## Computed density and volume per atom in crystals that contain fluorine

Below are 9 crystals that contain fluorine. Their density and volume per atom come from PET-OMat-S+D3(BJ) calculations run in UPET 0.3.1. Mean atomic masses are given for comparison. They follow from the formula and are not an output of the calculations.

| crystal | density (g/cm³) | volume per atom (Å³) | mean atomic mass (u) |
|---|---|---|---|
| CaMgF4 (Cmc2_1) | 3.08 | 12.6 | 23.4 |
| Na2AlNiF7 (Imma) | 3.33 | 12.0 | 24.1 |
| GaF3 (R-3c) | 4.41 | 11.9 | 31.7 |
| SnF4 (I4/mmm) | 4.65 | 13.9 | 38.9 |
| RbNiF3 (cubic perovskite) | 4.84 | 13.8 | 40.2 |
| SrF2 (fluorite) | 4.22 | 16.5 | 41.9 |
| Cs2TiF6 (P-3m1) | 4.19 | 18.8 | 47.5 |
| CdF2 (fluorite) | 6.16 | 13.5 | 50.1 |
| CaBiS2F (P4/nmm) | 5.21 | 21.2 | 66.4 |

On the whole, the density rises with the mean atomic mass: where the mean atomic mass is higher, the density tends to be higher too. This does not hold for Cs2TiF6 against SnF4. With 47.5 u its mean atomic mass is higher than the 38.9 u of SnF4, but its density is lower: 4.19 g/cm³ compared with 4.65 g/cm³. Although Cs2TiF6 has heavier atoms than SnF4, it is the less dense crystal. Each atom in Cs2TiF6 occupies 18.8 Å³, while in SnF4 it occupies 13.9 Å³. With density equal to mean atomic mass divided by volume per atom, that accounts for the result. No crystal here has a density above that of CdF2, which is 6.16 g/cm³, and none has one below that of CaMgF4, which is 3.08 g/cm³.